## Results for crystals of space group I4mm that contain oxygen: mean nearest-neighbour distance, density, band gap and formation energy

The table below contains 10 crystals of space group I4mm that contain oxygen, together with their mean nearest-neighbour distance, density, band gap and formation energy as calculated in VASP with PBE.

| crystal | mean nearest-neighbour distance (Å) | density (g/cm³) | band gap (eV) | formation energy (eV/atom) |
|---|---|---|---|---|
| Sr3ZrMoO7 | 2.177 | 5.3 | 0.00 | −2.8076 |
| YTlPdO4 | 2.167 | 8.2 | 0.00 | −1.4650 |
| La3ScCl4O4 | 2.511 | 4.8 | 3.98 | −3.0913 |
| Rb2TaNbO6 | 2.105 | 5.3 | 1.92 | −2.5726 |
| Ag6PbO5 | 2.240 | 7.8 | 0.00 | −0.1847 |
| Rb6PbO5 | 2.533 | 4.9 | 1.15 | −1.0627 |
| Sr3TiMoO7 | 2.131 | 5.3 | 0.00 | −2.7974 |
| InBiTeO2 | 2.483 | 8.1 | 0.00 | −0.9065 |
| LaYZnO4 | 2.086 | 6.3 | 0.74 | −2.7014 |
| LaInPdO4 | 2.170 | 7.3 | 0.00 | −1.7318 |

Among these crystals, the density of YTlPdO4 is the highest, at 8.2 g/cm³. That of La3ScCl4O4 is the lowest, at 4.8 g/cm³. On the whole, a larger band gap goes together with a lower density in this table. The tendency does not hold for every pair. For LaYZnO4, the band gap is larger than for Sr3ZrMoO7 (0.74 eV and 0.00 eV), but the density is higher (6.3 g/cm³ and 5.3 g/cm³). The band gaps from PBE are, in general, underestimates of the measured values.